# Results for crystals of space group P-6m2: densities of states near the Fermi level

For 9 crystals of space group P-6m2, the densities of states near the Fermi level were calculated with BLYP, using VASP 6.6.1. The values are collected below. Structural relaxation was done first, with PBE, and the calculations here were run on the resulting structures. The mean atomic mass is not a calculated result. It follows directly from the formula.

```
crystal  mean atomic mass (u)  DOS within 0.2 eV of the Fermi level (states/eV per atom)
Mg2Zn                   38.00                                                       0.37
TiWSi2                  71.97                                                       0.45
MgTaHg6                176.10                                                       0.48
MgHfHg6                175.79                                                       0.50
MgZrHg6                164.88                                                       0.52
ZrMoN2                  53.80                                                       0.54
Ni2SeS                  57.10                                                       0.66
MgVHg6                 159.85                                                       0.68
MgTiHg6                159.46                                                       0.69
```

There is no clear connection here between the mean atomic mass and the density of states near the Fermi level. The density of states near the Fermi level ranges from 0.37 states/eV per atom for Mg2Zn up to 0.69 states/eV per atom for MgTiHg6.